All entries in the table come from PW91 calculations in Quantum ESPRESSO and give the volume per atom and band gap of 10 crystals that contain oxygen.

| crystal | structure | volume per atom (Å³) | band gap (eV) |
|---|---|---|---|
| SiO2 | P3_221 | 13.463 | 5.760 |
| NaTaO3 | cubic perovskite | 12.485 | 2.351 |
| Ba2LuNbO6 | Fm-3m | 14.799 | 3.017 |
| ZnO | rock salt | 10.107 | 0.802 |
| MgO | rock salt | 9.568 | 4.567 |
| PbTiO3 | P4mm | 13.995 | 1.947 |
| LuNbO4 | P-4m2 | 11.196 | 1.822 |
| Mg2SiO4 | spinel | 9.648 | 4.844 |
| NaNbO3 | cubic perovskite | 12.561 | 1.651 |
| La2O3 | P-3m1 | 16.635 | 3.880 |

Compared across the table, volume per atom and band gap follow no evident pattern. ZnO sits at the bottom of the band gap range with 0.802 eV, and SiO2 at the top with 5.760 eV.